Results for crystals that contain lithium: mean nearest-neighbour distance and density

The table lists mean nearest-neighbour distance and density for 9 crystals that contain lithium, calculated with PET-MAD-S 1.6 in UPET. Mean atomic masses come directly from the formulas, not from the calculations.

```
crystal,mean nearest-neighbour distance (Å),mean atomic mass (u),density (g/cm³)
Li2GeO3 (Cmc2_1),1.802,22.42,3.53
Li2NbBiO6 (R3),1.964,41.18,6.22
LiBiO3 (P2_1/c),2.003,52.78,6.51
Li2NCl (P-6m2),2.115,15.83,2.04
LiAgF2 (P6_3/mmc),2.144,38.20,5.79
Li4Ge2Se5S (P1),2.382,49.99,3.59
LiNbSe3 (Imm2),2.578,67.35,5.07
Li3Hg (Fm-3m),2.812,55.35,5.37
BaLiAs (P-6m2),2.905,73.06,4.45
```

BaLiAs shows the largest mean nearest-neighbour distance here (2.905 Å), while Li2GeO3 shows the smallest (1.802 Å). Where the mean nearest-neighbour distance is larger, the mean atomic mass is usually higher too. Compared with Li2NbBiO6, Li2NCl has a larger mean nearest-neighbour distance (2.115 Å, 1.964 Å) and still a lower mean atomic mass (15.83 u, 41.18 u). In a further exception, the mean nearest-neighbour distance of LiAgF2 is larger than that of LiBiO3, 2.144 Å against 2.003 Å, while its mean atomic mass is lower, 38.20 u against 52.78 u.